The following table collects the calculated ionisation energy, mean nearest-neighbour distance and electron affinity of 9 films that contain tin. The calculations were carried out in the unnamed code at the r2SCAN+D3(BJ) level.

```
crystal          crystal structure    film  ionisation energy (eV)  mean nearest-neighbour distance (Å)  electron affinity (eV)
SiGeSnN4(010)               P2_1/m   7.8 Å                    5.87                                 1.77                   5.385
Li2SnF6(10-10)               P-31m   8.7 Å                    9.34                                 1.93                   2.796
SnO2(100)                   rutile   9.7 Å                    8.42                                 2.03                   6.187
Sr2HfSnO6(100)                I4/m   5.6 Å                    5.62                                 2.08                   2.056
Sr2SnO4(110)                  Cmce   7.8 Å                    5.12                                 2.11                   2.151
BeSnP2(110)                  I-42d   7.6 Å                    5.47                                 2.23                   4.560
Ag2SnSeS2(100)              Cmc2_1  12.2 Å                    5.60                                 2.43                   4.390
Zn2GeSnAs4(100)                I-4  14.4 Å                    5.19                                 2.44                   4.615
Mg2SnS3(10-10)               P-3m1  13.1 Å                    4.20                                 2.49                   2.937
```

- A larger mean nearest-neighbour distance goes, as a rule, with a lower ionisation energy.
- Of Ag2SnSeS2(100) and Sr2SnO4(110), it is Ag2SnSeS2(100) that has the larger mean nearest-neighbour distance (2.43 Å, against 2.11 Å for Sr2SnO4(110)). Its ionisation energy, however, is higher: 5.60 eV against 5.12 eV.
- The mean nearest-neighbour distance ranges from 1.77 Å for SiGeSnN4(010) to 2.49 Å for Mg2SnS3(10-10).